# A computational survey of densities in crystals of space group P4/mmm

Using VASP at the PBE level, we have calculated the densities of 11 crystals of space group P4/mmm. The results are collected in the table below. The mean atomic mass requires no calculation, as it is fixed by the chemical formula.

| crystal | density (g/cm³) | mean atomic mass (u) |
|---|---|---|
| K2F | 1.3 | 32 |
| Mg4Br | 1.9 | 35 |
| Si2As | 3.7 | 44 |
| Sr2SeO | 4.4 | 68 |
| ZnGa2F | 5.6 | 56 |
| HfTi2Ge3 | 5.7 | 82 |
| La2Y2O | 6.0 | 94 |
| La2AsN | 6.2 | 92 |
| Co2RuSi3 | 7.4 | 51 |
| TmOsH | 14.4 | 120 |
| Ta3N | 14.8 | 139 |

The density is highest for Ta3N, at 14.8 g/cm³, and lowest for K2F, at 1.3 g/cm³. In broad terms, the mean atomic mass tends to be higher where the density is higher.

Co2RuSi3 and HfTi2Ge3 run counter to this tendency. The density of Co2RuSi3 (7.4 g/cm³) exceeds that of HfTi2Ge3 (5.7 g/cm³), whereas the mean atomic mass of Co2RuSi3 (51 u) is lower than that of HfTi2Ge3 (82 u). Although its atoms are heavier, HfTi2Ge3 is the less dense of the two because they occupy more space, with a volume per atom of 23.9 Å³ against 11.4 Å³ for Co2RuSi3. PBE is known to overestimate volumes slightly, which results in densities marginally below experimental values.